## Band gaps across a set of crystals that contain oxygen

Using GPAW with PBE, the band gaps were calculated for 9 crystals that contain oxygen, and the results are gathered in the table. The structures used here come from a prior relaxation with r2SCAN. Only the mean atomic mass is not computed here. It is fixed by the formula of each crystal.

| crystal | band gap (eV) | mean atomic mass (u) |
|---|---|---|
| ScInSiGeO7 (P1) | 3.32 | 34 |
| Sc3Zn2InO8 (R-3m) | 2.95 | 36 |
| SrGeTeO6 (P312) | 3.24 | 43 |
| SnO2 (Pbcn) | 1.13 | 50 |
| Sr2SO (P4/mmm) | 2.24 | 56 |
| Hf3SiO8 (Immm) | 2.81 | 58 |
| LaTaO4 (Cmmm) | 2.41 | 64 |
| ZrTiPb2O6 (Fm-3m) | 2.24 | 65 |
| LuAgO2 (R-3m) | 2.12 | 79 |

Of all entries, ScInSiGeO7 shows the largest band gap, 3.32 eV, and SnO2 the smallest, 1.13 eV. Broadly, crystals with a larger band gap tend to have a lower mean atomic mass. Not every crystal follows this pattern. Compare LaTaO4 and SnO2, whose band gap values are 2.41 eV and 1.13 eV, respectively. Although the band gap of LaTaO4 is larger, its mean atomic mass (64 u) is higher than that of SnO2 (50 u).